The table below lists the band gap and effective electron mass of 10 crystals of space group C2, calculated with PW91 in GPAW 26.7.0. All calculations started from structures that had been relaxed with PBEsol. We did not compute the mean atomic mass. It was obtained from the chemical formula.

| crystal | band gap (eV) | electron mass (mₑ) | mean atomic mass (u) |
|---|---|---|---|
| Zn6Te5Se | 1.2 | 0.09 | 92.4 |
| Ge2Se3S | 1.5 | 0.55 | 69.0 |
| Ge2SeS3 | 2.0 | 0.70 | 53.4 |
| Si2GePbO8 | 2.0 | 0.82 | 38.7 |
| ScInSi2O7 | 3.7 | 0.54 | 29.8 |
| ScGaSi2O7 | 4.2 | 0.68 | 25.7 |
| LuScSi2O7 | 4.7 | 2.33 | 35.3 |
| LaScSi2O7 | 4.8 | 2.30 | 32.0 |
| Si2GeO6 | 4.8 | 0.54 | 25.0 |
| Si3GeO8 | 4.9 | 0.71 | 23.7 |

Crystals with a larger band gap mostly had a lower mean atomic mass, though not in every case. LuScSi2O7 and ScInSi2O7 went against the tendency. The band gap was larger for LuScSi2O7 (4.7 eV) than for ScInSi2O7 (3.7 eV), while the mean atomic mass of LuScSi2O7 (35.3 u) was higher than that of ScInSi2O7 (29.8 u). The mean band gap was 1.6 eV among the 3 crystals that contain selenium and 4.2 eV among the rest.